Density of states near the Fermi level and volume per atom across crystals of two elements

This entry collects density of states near the Fermi level and volume per atom of 18 crystals of two elements. We calculated everything with LDA, using GPAW.

```
crystal           DOS within 0.2 eV of the Fermi level (states/eV per atom)  volume per atom (Å³)
PdB (Pnma)                                                             0.41                  10.0
LaH3 (Fm-3m)                                                           0.09                  10.2
CoCu2 (fluorite)                                                       1.76                  12.8
VPt (P4/mmm)                                                           0.67                  13.5
InCu2 (P6/mmm)                                                         0.21                  14.0
ZnAu (CsCl type)                                                       0.23                  14.9
WMo (Cmm2)                                                             0.53                  15.2
Ta3Si (Pm-3n)                                                          1.03                  15.9
MnGa4 (Im-3m)                                                          0.60                  16.3
PtGe (NiAs type)                                                       0.43                  16.6
W2Si (P-31m)                                                           0.40                  17.1
GaAs (rock salt)                                                       0.53                  18.3
LuAu2 (I4/mmm)                                                         0.31                  18.8
ScSe (rock salt)                                                       0.57                  19.0
CaGa5 (P-6m2)                                                          0.55                  19.8
PtSn2 (fluorite)                                                       0.34                  21.8
YBi (rock salt)                                                        0.15                  29.4
SrCd (CsCl type)                                                       0.64                  29.8
```

CoCu2 comes out with the highest density of states near the Fermi level, 1.76 states/eV per atom. The lowest density of states near the Fermi level belongs to LaH3, at 0.09 states/eV per atom. In this table, density of states near the Fermi level and volume per atom don't show any clear relation.